# Calculated lattice thermal conductivity at 300 K, density and mean nearest-neighbour distance of crystals that contain tantalum

The following table holds the lattice thermal conductivity at 300 K, density and mean nearest-neighbour distance of 8 crystals that contain tantalum. All values come from calculations with PET-OMat-S in UPET 0.3.1.

```
crystal                lattice thermal conductivity at 300 K (W/(m K))  density (g/cm³)  mean nearest-neighbour distance (Å)
TaCoSn (half-Heusler)                                               19            11.23                                2.582
TaAgO3 (R-3c)                                                        4             9.00                                2.095
Ta2O5 (Cmmm)                                                        10             7.41                                1.949
Ba2TaAlO6 (Fm-3m)                                                    7             7.36                                2.171
LiTaO3 (R3c)                                                         6             7.24                                1.956
BaSrTaAlO6 (F-43m)                                                   5             6.96                                2.141
NaTaO3 (R3c)                                                         3             6.84                                2.064
KTaO3 (R-3)                                                          4             5.63                                2.097
```

The largest value of the lattice thermal conductivity at 300 K belongs to TaCoSn (19 W/(m K)) and the smallest to NaTaO3 (3 W/(m K)). Sorting by density, we find that the lattice thermal conductivity at 300 K mostly rises along with it. TaAgO3 departs from this tendency. Its density is higher than that of LiTaO3 (9.00 g/cm³ against 7.24 g/cm³), but its lattice thermal conductivity at 300 K is lower (4 W/(m K) against 6 W/(m K)).